### Computed gap between filled and empty levels and maximum atomic spin moment for point defects in crystals that contain nitrogen

All entries in the table come from r2SCAN calculations in Quantum ESPRESSO 7.5 and give the gap between filled and empty levels and maximum atomic spin moment of 9 point defects in crystals that contain nitrogen. Before the property calculations, each structure was relaxed with PBEsol.

| crystal | crystal structure | defect | gap between filled and empty levels (eV) | max. spin moment of an atom (μB) |
|---|---|---|---|---|
| CsCSN | Pnma | B-doped, cell of 32 atoms | 1.0 | 0.3 |
| Zr2N2O | Immm | 25% V, +3% biaxial strain in the (100) plane | 0.8 | 0.8 |
| ScAlN2 | P3m1 | Cu interstitial, cell of 37 atoms | 0.5 | 0.1 |
| NaNO2 | Imm2 | W-doped, cell of 32 atoms | 0.5 | 0.1 |
| TiPN3 | Amm2 | P vacancy, cell of 29 atoms | 0.4 | 0.3 |
| TiSiN2O | Cc | 16.7% Cl | 0.3 | 0.4 |
| Sc3AlN4 | Pm-3m | O interstitial, cell of 33 atoms | 0.3 | 0.4 |
| AlN | zinc blende | Cd-doped, cell of 32 atoms | 0.0 | 0.1 |
| Si3N4 | P6_3/m | Si vacancy, cell of 27 atoms | 0.0 | 0.7 |

Within these crystals, the maximum atomic spin moment gives little guide to the gap between filled and empty levels.